## Calculated values of outward shift of the neighbours and maximum shift of a host atom across nitrogen vacancies

The table below lists the calculated outward shift of the neighbours and maximum shift of a host atom of 20 nitrogen vacancies. All values were obtained with PET-OMat-S in UPET.

```
crystal     crystal structure                                                                                      defect  mean outward shift of neighbours (Å)  max. shift of a host atom (Å)
Al3AsPN                  Imm2                                                                 N vacancy, cell of 29 atoms                                  0.18                          0.313
YScN2                    P3m1                                                   N vacancy (site 1 of 6), cell of 35 atoms                                  0.11                          0.148
Zr3Ti2N5                 R-3m                                                   N vacancy (site 1 of 3), cell of 39 atoms                                  0.07                          0.112
Sc5InN6                 P-3m1                                                   N vacancy (site 1 of 3), cell of 47 atoms                                  0.07                          0.077
HfTi2CN2                 Imm2                                                   N vacancy (site 2 of 2), cell of 29 atoms                                  0.07                          0.089
AlIn2N3                    Cm                                                   N vacancy (site 6 of 6), cell of 35 atoms                                  0.07                          0.333
ZrHf2CN2                 Imm2                                                   N vacancy (site 2 of 2), cell of 29 atoms                                  0.06                          0.071
Sc2AlN3                  Immm                                                   N vacancy (site 1 of 2), cell of 29 atoms                                  0.06                          0.102
Sc3AlN4                  P2/m                                                   N vacancy (site 5 of 6), cell of 31 atoms                                  0.05                          0.061
Hf5GeN8                    Pm                                                   N vacancy (site 4 of 8), cell of 27 atoms                                  0.05                          0.176
YScGaN3                  P3m1  N vacancy (next to 3 Ga and 3 Y), −3% biaxial strain in the (0001) plane, cell of 23 atoms                                  0.03                          0.041
Sc4InN5                  C2/m                                         N vacancy (next to 2 In and 4 Sc), cell of 29 atoms                                  0.03                          0.187
Al3GaIn2N6                 Cm                                                   N vacancy (site 3 of 6), cell of 35 atoms                                  0.02                          0.136
InN                    I4/mmm                        N vacancy, −2.4% biaxial strain in the (001) plane, cell of 31 atoms                                  0.00                          0.079
MoN                    P6_3mc                                                   N vacancy (site 2 of 2), cell of 31 atoms                                 -0.01                          0.080
SiGe5N8                    Pm                                                   N vacancy (site 1 of 8), cell of 27 atoms                                 -0.03                          0.233
Si4GeSnN8                  Pm                                                   N vacancy (site 2 of 8), cell of 27 atoms                                 -0.05                          1.228
Fe3N                   P6_322                                                                 N vacancy, cell of 23 atoms                                 -0.05                          0.056
Hf3Ge3N8                   R3                                         N vacancy (next to 1 Ge and 2 Hf), cell of 27 atoms                                 -0.14                          0.202
Cu4BN2Cl               P4/mmm                                                                 N vacancy, cell of 31 atoms                                 -0.24                          0.333
```

No clear connection between the outward shift of the neighbours and the maximum shift of a host atom emerges from these values.